## Maximum shift of a host atom and defect formation energy of point defects in crystals that contain lithium

For 13 point defects in crystals that contain lithium, maximum shift of a host atom and defect formation energy were calculated with LDA using VASP. The results are tabulated below.

| crystal | crystal structure | defect | max. shift of a host atom (Å) | defect formation energy (eV) |
|---|---|---|---|---|
| LiMg2Ga | Heusler | Li vacancy, cell of 31 atoms | 0.103 | 0.084 |
| Li7Sn2 | Cmmm | Li-on-Sn antisite (next to 13 Li and 1 Sn), cell of 36 atoms | 0.136 | 2.223 |
| Ba2LiOsO6 | Fm-3m | O vacancy, cell of 29 atoms | 0.403 | 3.686 |
| Li6FeNiN4 | I222 | H interstitial, cell of 25 atoms | 0.325 | 0.419 |
| Li3ClO | Pm-3m | O vacancy, cell of 39 atoms | 0.060 | 7.447 |
| Li4Mg3Cd | R-3m | Mg vacancy (8-fold site), cell of 31 atoms | 0.169 | 0.747 |
| LiAlO2 | R-3m | F interstitial, cell of 29 atoms | 0.449 | 2.233 |
| Li6SbAs | R-3m | As vacancy, cell of 31 atoms | 0.142 | 3.888 |
| Li6BrCl5 | P2/m | Cl vacancy (site 2 of 3), cell of 23 atoms | 0.019 | 5.002 |
| LiNbO3 | R3c | Li-on-Nb antisite, cell of 40 atoms | 0.189 | 13.505 |
| LiLa4CuO8 | Cmmm | O vacancy (next to 1 Cu and 1 Li), cell of 27 atoms | 0.186 | 3.008 |
| LiInO | Cmmm | Li vacancy, −0.8% biaxial strain in the (110) plane, cell of 23 atoms | 0.409 | 3.144 |
| Li2Y | cubic Laves | Li vacancy, cell of 23 atoms | 0.096 | 0.990 |

In this set, the defect formation energy does not follow the maximum shift of a host atom in any clear way. All defects are neutral. Their energies refer to exchange of atoms with the pure elements.